Below are the calculated density and volume per atom of 11 crystals that contain antimony. The calculations used PBE as implemented in SIESTA 5.4.2. The mean atomic mass in the table comes from the formula of each crystal rather than from the calculations. PBE usually gives volumes slightly larger than measured ones, and so densities that are slightly too low.

| crystal | structure | density (g/cm³) | mean atomic mass (u) | volume per atom (Å³) |
|---|---|---|---|---|
| TaSbS5 | I4mm | 3.1 | 66 | 34.879 |
| Al3SbAsP | Cm | 3.4 | 51 | 24.799 |
| Al3InSb4 | P-43m | 4.4 | 85 | 31.956 |
| In4SbP3 | Amm2 | 4.8 | 84 | 29.138 |
| Li2NbSbO6 | R-3 | 4.9 | 32 | 11.044 |
| In5Sb2P3 | Cm | 4.9 | 91 | 30.564 |
| In4Sb3As | P3m1 | 5.3 | 112 | 35.187 |
| Ag3SbSe3 | R3c | 6.4 | 97 | 25.457 |
| BaSrSb6 | P4/mmm | 6.5 | 119 | 30.613 |
| LaWSb3 | Pbcm | 8.6 | 138 | 26.608 |
| PdPt3Bi3Sb5 | P1 | 10.7 | 161 | 24.968 |

The volume per atom ranges from 11.044 Å³ for Li2NbSbO6 to 35.187 Å³ for In4Sb3As. The density and the volume per atom vary largely independently of one another across the table. In these calculations the density is found as the ratio of mean atomic mass to volume per atom. When the mass is given in u and the volume in Å³, a factor of 1.6605 converts the ratio to g/cm³. Among the 4 crystals that contain indium, the volume per atom averages 31.711 Å³. For the remaining crystals, the average is 25.481 Å³.